Density, Young's modulus and bulk modulus computed for crystals of the Cu3Au type

Calculations with CHGNet 0.3.0 in the chgnet package gave the density, Young's modulus and bulk modulus of the 9 crystals of the Cu3Au type listed here.

```
crystal  density (g/cm³)  Young's modulus (GPa)  bulk modulus (GPa)
Ru3Mo              11.51                  100.4               268.2
Ni3Si               7.93                  128.0               216.8
Au3Pd              16.66                   40.0               145.7
Fe3Sn               8.53                   82.4               107.2
Cd3Pd               9.56                   32.2                84.3
Ag3Hg              11.41                   28.4                65.0
Fe3Si               7.44                   85.4                64.2
Mg3Sc               2.12                   28.0                47.0
TmMg3               4.04                   33.4                38.6
```

Crystals with a higher density tended to have a higher bulk modulus as well. An exception was Ag3Hg: its density of 11.41 g/cm³ was higher than the 7.93 g/cm³ of Ni3Si, yet its bulk modulus, 65.0 GPa, was lower than that of Ni3Si, 216.8 GPa. Au3Pd showed the highest density in the table (16.66 g/cm³), while the lowest density, 2.12 g/cm³, was found for Mg3Sc. For Ru3Mo the density came to 11.51 g/cm³ and for Ag3Hg to 11.41 g/cm³, almost the same, yet the bulk modulus was 268.2 GPa for Ru3Mo and 65.0 GPa for Ag3Hg.